The density of states near the Fermi level and mean nearest-neighbour distance of some crystals of three elements

Below are 14 crystals of three elements. Their density of states near the Fermi level and mean nearest-neighbour distance come from calculations with PBEsol in GPAW. The mean atomic mass is not a calculated result. It follows from the formula.

| crystal | DOS within 0.2 eV of the Fermi level (states/eV per atom) | mean atomic mass (u) | mean nearest-neighbour distance (Å) |
|---|---|---|---|
| MnCoPt6 (P4/mmm) | 1.2 | 160.5 | 2.72 |
| Ta3Co2Mo (Fmm2) | 0.9 | 126.1 | 2.53 |
| AlCuAu2 (I-4m2) | 0.2 | 121.1 | 2.70 |
| Pd4GePb (P-6m2) | 0.5 | 117.6 | 2.63 |
| ZrTaGe2 (R-3m) | 0.5 | 104.4 | 2.63 |
| NiPtMo6 (P4/mmm) | 0.8 | 103.7 | 2.71 |
| HfTa3C4 (Pmmm) | 0.3 | 96.2 | 2.23 |
| CoNi2Pt (Pmm2) | 1.3 | 92.8 | 2.50 |
| ZrTa2B3 (P-3m1) | 0.3 | 80.9 | 2.31 |
| Ca2Pd2Ge (Fdd2) | 0.3 | 73.1 | 2.70 |
| YNbFe4 (F-43m) | 0.8 | 67.5 | 2.59 |
| MnBe2Co (Heusler) | 0.4 | 33.0 | 2.28 |
| MoSi4C5 (P3m1) | 0.2 | 26.8 | 1.90 |
| Mg3CuO4 (Pm-3m) | 0.2 | 25.1 | 2.10 |

The mean nearest-neighbour distance is largest for MnCoPt6, at 2.72 Å. It is smallest for MoSi4C5, at 1.90 Å. Crystals with a larger mean nearest-neighbour distance mostly have a higher mean atomic mass as well. This is a trend, not a strict rule. Ca2Pd2Ge does not fit the trend when compared with Ta3Co2Mo. It has the larger mean nearest-neighbour distance of the two (2.70 Å and 2.53 Å). However, its mean atomic mass is lower (73.1 u and 126.1 u). The mean nearest-neighbour distance of MnCoPt6 (2.72 Å) is close to that of Ca2Pd2Ge (2.70 Å). The mean atomic mass is not close, though. It is 160.5 u for MnCoPt6 and 73.1 u for Ca2Pd2Ge.